**Calculated Young's modulus and volume per atom of crystals of three elements**

The following table gathers calculated Young's modulus and volume per atom for 7 crystals of three elements. The calculations were performed in LAMMPS at the EAM level. Unlike the other columns, the mean atomic mass is fixed by the formula alone and was not calculated.

```
crystal            Young's modulus (GPa)  mean atomic mass (u)  volume per atom (Å³)
Ag5AuPt6 (I4/mmm)                 124.43                   159                15.784
Ti3TaW4 (Cmmm)                    216.49                   132                16.760
FeCoPt2 (Pmmm)                    169.09                   126                12.846
FeCoPt (P3m1)                     132.95                   103                12.298
CoNi2Pt (Pmmm)                    166.82                    93                11.622
Zr3Cu4Pd (Im-3m)                  104.32                    79                15.628
Fe6Co5Ni (Cmmm)                   170.55                    57                11.397
```

On the whole, crystals with a larger volume per atom also have a higher mean atomic mass, though the tendency is not without exceptions. Compare Zr3Cu4Pd with FeCoPt. With 15.628 Å³ against 12.298 Å³, Zr3Cu4Pd has a larger volume per atom, yet its mean atomic mass of 79 u is lower than the 103 u of FeCoPt. For the other crystals the mean volume per atom is 16.057 Å³, while for the 4 that contain cobalt it is 12.041 Å³.